Table entries give the refractive index and minimum optical phonon frequency for 13 crystals of space group C2/m. These values come from r2SCAN calculations carried out in the unnamed code.

| crystal | long-wavelength refractive index | min. optical phonon at Γ (cm⁻¹) |
|---|---|---|
| Si3CO8 | 1.986 | -460.4 |
| LaMg2TaO6 | 1.967 | -114.4 |
| Ca2LaTaO6 | 2.029 | -37.3 |
| CdSbS2Br | 2.693 | 29.2 |
| WPb2O5 | 2.049 | 32.3 |
| Pb2SO5 | 1.951 | 35.8 |
| CrPb2O5 | 2.218 | 40.0 |
| BaC2 | 1.836 | 41.8 |
| SrC2 | 1.833 | 63.3 |
| HfGeO4 | 1.916 | 79.6 |
| CaC2 | 1.915 | 95.3 |
| TiO2 | 2.352 | 126.3 |
| MgC2 | 2.048 | 153.0 |

No clear trend connects the refractive index with the minimum optical phonon frequency here. With refractive indices of 1.986 and 1.967, Si3CO8 and LaMg2TaO6 are close in refractive index. In minimum optical phonon frequency they are far apart, at -460.4 cm⁻¹ and -114.4 cm⁻¹.

A negative value in this table denotes an imaginary phonon frequency. An imaginary frequency indicates that the structure is not stable in this form.